# Results for crystals that contain zirconium: Young's modulus, bulk modulus, volume per atom and minimum optical phonon frequency

This section turns to 11 crystals that contain zirconium, whose Young's modulus, bulk modulus, volume per atom and minimum optical phonon frequency were computed with MACE-MPA-0 as implemented in MACE and are listed in the table that follows.

```
crystal     structure  Young's modulus (GPa)  bulk modulus (GPa)  volume per atom (Å³)  min. optical phonon at Γ (cm⁻¹)
ZrHf2Ti3N6         Cm                    336               259.4                10.888                             99.1
ZrTi5CrN7        I4mm                    314               228.1                 9.973                             75.8
ZrHfAl4C5         R3m                    281               193.8                12.078                             90.2
ZrTaSi2        Pmc2_1                    254               173.5                16.460                             85.6
Zr2NbCN2           Pm                    247               230.4                12.869                            128.3
Zr3GeO8         P-43m                    219               230.2                11.243                            120.0
Zr4ZnPbC2       P-6m2                    146               108.7                17.843                             49.8
EuZrSO2        P4/mmm                    117                83.2                18.017                           −165.8
ZrTiGe4O12         C2                    106                79.0                14.094                             63.4
ZrNbRu2        P4/mmm                    104               177.3                16.896                             92.4
ZrWS4             I-4                     11                20.7                26.643                             56.5
```

In most cases, a crystal whose volume per atom is larger than that of another has the lower Young's modulus of the two, though some pairs depart from this pattern. An exception can be seen in ZrTaSi2 compared with Zr3GeO8, since ZrTaSi2 has a larger volume per atom (16.460 Å³ as opposed to 11.243 Å³) but a higher Young's modulus (254 GPa as opposed to 219 GPa). Within this set, ZrWS4 has the largest volume per atom, at 26.643 Å³, whereas ZrTi5CrN7 has the smallest volume per atom, at 9.973 Å³. It should be borne in mind that the negative phonon frequencies in the table are imaginary frequencies, and that each of them indicates that the structure, as given, is not a stable one.